# Computed change in volume per atom, maximum atomic spin moment and gap between filled and empty levels for point defects in crystals that contain hafnium

Each of the 8 point defects in crystals that contain hafnium below appears with its change in volume per atom, maximum atomic spin moment and gap between filled and empty levels. The values come from calculations with PBEsol in the unnamed code.

```
crystal      crystal structure                      defect  change in volume (%)  max. spin moment of an atom (μB)  gap between filled and empty levels (eV)
Hf2TiO6                   C222                    12.5% Ag                 -7.19                             0.173                                     0.000
ZrHfSiGeO8                 I-4  Ta-doped, cell of 48 atoms                 -0.54                             0.388                                     0.413
HfO2                    P2_1/c                      25% Cd                  4.11                             0.391                                     0.000
HfSiO4                   P-6m2   N-doped, cell of 36 atoms                  0.62                             0.492                                     0.402
Zr2HfSnS2O6               Fmm2  Cu-doped, cell of 24 atoms                  7.07                             0.500                                     0.239
ZrHfGe2O8                  I-4   N-doped, cell of 24 atoms                  0.83                             0.520                                     0.762
HfTiO4                  P2_1/m   N-doped, cell of 24 atoms                  0.14                             0.535                                     0.437
ThHf2O6                  P-31m                     5.56% N                  0.61                             0.595                                     0.707
```

On the whole, the maximum atomic spin moment grows with the gap between filled and empty levels: where the gap between filled and empty levels is larger, the maximum atomic spin moment is mostly larger too. Compare Ta-doped ZrHfSiGeO8 with Cu-doped Zr2HfSnS2O6: the gap between filled and empty levels of Ta-doped ZrHfSiGeO8, 0.413 eV, exceeds that of Cu-doped Zr2HfSnS2O6, 0.239 eV, yet the maximum atomic spin moment of Ta-doped ZrHfSiGeO8, 0.388 μB, is smaller than the 0.500 μB of Cu-doped Zr2HfSnS2O6.